**Density of states near the Fermi level, maximum shift of a host atom and defect formation energy across a set of hydrogen interstitials in crystals that contain ruthenium**

In the unnamed code, with PBEsol, the density of states near the Fermi level, maximum shift of a host atom and defect formation energy were calculated for 6 hydrogen interstitials in crystals that contain ruthenium, and the table reports the results.

\begin{tabular}{lrrrrr}
\hline
crystal & crystal structure & defect & DOS within 0.4 eV of the Fermi level (states/eV per atom) & max. shift of a host atom (Å) & defect formation energy (eV) \\
\hline
In2Ru & Fddd & H interstitial, cell of 25 atoms & 0.313 & 0.097 & 0.34 \\
RhRu11 & Amm2 & H interstitial, cell of 37 atoms & 0.780 & 0.036 & 0.12 \\
Al3Rh2Ru & P4/mmm & H interstitial, cell of 25 atoms & 0.243 & 0.109 & 0.38 \\
HfRu & Cmmm & H interstitial, −2\% biaxial strain in the (110) plane, cell of 33 atoms & 0.300 & 0.116 & 0.40 \\
RuB2 & Pmmn & H interstitial, cell of 25 atoms & 0.294 & 0.029 & 1.34 \\
ZrRu & CsCl type & H interstitial, cell of 33 atoms & 0.392 & 0.120 & 0.04 \\
\hline
\end{tabular}

The density of states near the Fermi level and the defect formation energy tend to move in opposite directions: crystals with a higher density of states near the Fermi level mostly show a lower defect formation energy. With a density of states near the Fermi level of 0.780 states/eV per atom, the H interstitial in RhRu11 exceeds the H interstitial in ZrRu (0.392 states/eV per atom) in this respect, yet the defect formation energy of the H interstitial in RhRu11, 0.12 eV, is higher than that of the H interstitial in ZrRu, 0.04 eV. All defects are taken as neutral, with energies referred to atoms exchanged with the pure elements.